Below are 17 crystals that contain fluorine with their static permittivity, Poisson's ratio, shear modulus and refractive index, each calculated with PBE using Quantum ESPRESSO.

```
crystal	structure	static relative permittivity	Poisson's ratio	shear modulus (GPa)	long-wavelength refractive index
AlF3	ReO3 type	5.0	0.244	75.3	1.376
AlF3	R-3c	5.0	-0.013	56.6	1.391
AlGaF6	R-3	5.8	0.033	49.5	1.453
KMgF3	cubic perovskite	7.1	0.234	43.1	1.437
GaF3	R-3c	6.8	0.076	42.7	1.522
MgSc4ZnN4F4	F-43m	13.7	0.310	41.7	2.180
NaScF4	R-3m	18.1	0.294	29.0	1.538
CsCaF3	cubic perovskite	9.6	0.261	26.5	1.521
CaLiInF6	P-31c	7.5	0.297	25.9	1.480
LiHF2	R-3m	8.5	0.311	20.2	1.376
KLi2AgF4	I-4	9.0	0.353	11.4	1.518
RbF	CsCl type	14.7	0.332	10.8	1.506
KAgSiF6	F-43m	7.0	0.383	9.8	1.425
CsKGaAgF6	F-43m	19.1	0.402	9.1	1.568
AgBF4	Cmcm	6.1	0.386	6.2	1.448
RbF	P6_3/mmc	5.0	0.368	5.7	1.364
RbF	zinc blende	4.0	0.419	3.0	1.340
```

RbF (zinc blende) has the highest Poisson's ratio in the table (0.419), and AlF3 (R-3c) has the lowest (-0.013). Crystals with a higher Poisson's ratio mostly have a lower shear modulus. One exception: AlF3 (ReO3 type) has a higher Poisson's ratio than AlGaF6 (0.244 against 0.033), while its shear modulus is higher (75.3 GPa against 49.5 GPa). The Poisson's ratio averages 0.088 over the 3 crystals that contain aluminium and 0.316 over all others.